**Table of mean nearest-neighbour distance, density of states near the Fermi level, degree of spin polarisation near the Fermi level and maximum atomic spin moment for crystals that contain manganese**

The table lists the mean nearest-neighbour distance, density of states near the Fermi level, degree of spin polarisation near the Fermi level and maximum atomic spin moment of 13 crystals that contain manganese, calculated with PW91 in SIESTA 5.4.2.

| crystal | structure | mean nearest-neighbour distance (Å) | DOS within 0.2 eV of the Fermi level (states/eV per atom) | degree of spin polarisation (%) | max. spin moment of an atom (μB) |
|---|---|---|---|---|---|
| Mn3Si | Cu3Au type | 2.54 | 1.1 | 49.0 | 1.74 |
| MnPd3 | Cu3Au type | 2.78 | 0.9 | 17.1 | 3.97 |
| MnNi3 | Cu3Au type | 2.52 | 0.9 | 1.7 | 3.23 |
| Mn2P | P-62m | 2.34 | 0.9 | 56.2 | 2.94 |
| MnNiPdPt | Pmmm | 2.68 | 0.9 | 21.1 | 3.86 |
| MnPt3 | Cu3Au type | 2.78 | 0.8 | 17.6 | 3.85 |
| MnCoCu2O4 | I-4m2 | 2.02 | 0.8 | 24.0 | 3.79 |
| CaMnBi2 | P4/nmm | 3.09 | 0.7 | 24.7 | 4.06 |
| MnCoCu5Pd | Pmm2 | 2.57 | 0.6 | 48.4 | 3.60 |
| MnZn3 | Cu3Au type | 2.66 | 0.5 | 30.4 | 2.88 |
| Li2MnCoO4 | I-4m2 | 1.96 | 0.3 | 19.7 | 3.30 |
| La2MnGa6 | Fm-3m | 2.71 | 0.3 | 1.6 | 3.15 |
| Sr2MnFeO6 | P4/mmm | 2.09 | 0.2 | 46.5 | 3.08 |

Comparing the mean nearest-neighbour distance with the density of states near the Fermi level, no clear pattern appears in these data. MnNiPdPt and La2MnGa6 have nearly the same mean nearest-neighbour distance (2.68 Å and 2.71 Å), but clearly different values of density of states near the Fermi level: 0.9 states/eV per atom and 0.3 states/eV per atom. The density of states near the Fermi level ranges from 0.2 states/eV per atom for Sr2MnFeO6 to 1.1 states/eV per atom for Mn3Si.